This table contains calculated volume per atom, density and band gap for 14 crystals that contain oxygen. Method: r2SCAN. Code: VASP.

| crystal | structure | volume per atom (Å³) | density (g/cm³) | band gap (eV) |
|---|---|---|---|---|
| Zr2HfGeO8 | C222 | 13.2 | 5.88 | 4.253 |
| SiGeO4 | I4_1md | 8.6 | 5.32 | 3.929 |
| LaAlO3 | R3m | 13.5 | 5.25 | 3.921 |
| CaTi2O5 | Cmcm | 14.9 | 3.00 | 3.327 |
| HfTi3O8 | Pmmm | 11.0 | 5.68 | 2.205 |
| Sr2HgB2O6 | R-3m | 13.2 | 5.66 | 1.906 |
| MgZn3CdO5 | R3m | 12.7 | 5.42 | 0.834 |
| TaFePb2O6 | Pmm2 | 13.2 | 9.43 | 0.146 |
| Co2NiO4 | spinel | 9.2 | 6.20 | 0.000 |
| Ba2LaAu3O7 | Pmmm | 16.4 | 8.70 | 0.000 |
| NbWCO | Pmma | 11.1 | 11.41 | 0.000 |
| HfTi2WO8 | C2/m | 11.2 | 7.25 | 0.000 |
| TiTaV2O8 | Pm | 10.6 | 5.96 | 0.000 |
| SrTa2SnO6 | P4/mmm | 13.2 | 8.35 | 0.000 |

Crystals with a higher density tend to have a smaller band gap. A deviation: TaFePb2O6 has density 9.43 g/cm³ and band gap 0.146 eV, while Co2NiO4 has density 6.20 g/cm³ and band gap 0.000 eV. Although the density of TaFePb2O6 is higher, its band gap is larger. Mean band gap: 0.049 eV for the 3 crystals that contain tantalum, 1.852 eV for the rest. These results do not establish that every crystal listed can be made. Some of the crystals exist only on paper.